This table reports calculated distance to the site's neighbours, maximum gap near the Fermi level, change in volume per atom and maximum atomic spin moment for 10 point defects in crystals that contain oxygen. All values come from HSE06 calculations performed in the unnamed code.

```
crystal,crystal structure,defect,mean distance to neighbours (Å),max. gap near the Fermi level (eV),change in volume (%),max. spin moment of an atom (μB)
YGaO3,P6_3cm,"Zn-doped, cell of 30 atoms",2.03,3.635,0.555,0.20
ZrO2,P4_2/nmc,"Rh-doped, cell of 48 atoms",1.97,2.398,0.361,0.64
HfNb3O6,R-3,"Y-doped, cell of 40 atoms",2.22,1.267,1.270,0.17
Al4CO4,Cmc2_1,12.5% Pb,2.30,1.567,5.863,0.37
PbTiO3,P4mm,"Au-doped, cell of 40 atoms",2.05,1.319,1.732,0.70
BaNi2As2O8,R-3,"Ge-doped, cell of 52 atoms",1.76,4.055,0.344,1.75
CaTiO3,Pnma,"P-doped, cell of 40 atoms",2.32,1.439,5.531,0.44
Ba2LaRuO6,P-1,"Se-doped, cell of 40 atoms",2.40,2.043,3.752,1.88
Sr3V2O8,R-3m,8.33% In,2.75,2.038,-0.377,0.27
CaAl2O4,P2_1/m,"Sn-doped, cell of 28 atoms",2.16,3.642,5.614,0.17
```

Within this set, the change in volume per atom offers no reliable guide to the maximum atomic spin moment.